## Results for crystals that contain zirconium: band gap, volume per atom and effective electron mass

Listed are 8 crystals that contain zirconium with their band gap, volume per atom and effective electron mass, as calculated in SIESTA 5.4.2 with PBEsol.

| crystal | structure | band gap (eV) | volume per atom (Å³) | electron mass (mₑ) |
|---|---|---|---|---|
| PbZrO3 | Amm2 | 2.5 | 14.5 | 0.32 |
| Ba2CaZr3O9 | Amm2 | 3.2 | 14.4 | 0.59 |
| Zr2SnPb3O9 | Cm | 2.8 | 14.3 | 0.35 |
| Sr2ZrHfO6 | P4mm | 3.4 | 13.9 | 0.55 |
| ZrHfTiPb3O9 | P3m1 | 2.7 | 13.6 | 0.33 |
| ZrO2 | P2_1/c | 3.5 | 11.7 | 1.37 |
| ZrCdB2O6 | R-3 | 4.0 | 10.9 | 0.60 |
| Zr2HfO6 | P-3m1 | 3.3 | 10.8 | 0.83 |

In most pairs of crystals, the one with the larger effective electron mass also had the larger band gap. Against this tendency, Ba2CaZr3O9 had a larger effective electron mass than Sr2ZrHfO6 (0.59 mₑ and 0.55 mₑ) but a smaller band gap (3.2 eV and 3.4 eV). Of the crystals listed, ZrCdB2O6 had the largest band gap, 4.0 eV, and PbZrO3 the smallest band gap, 2.5 eV.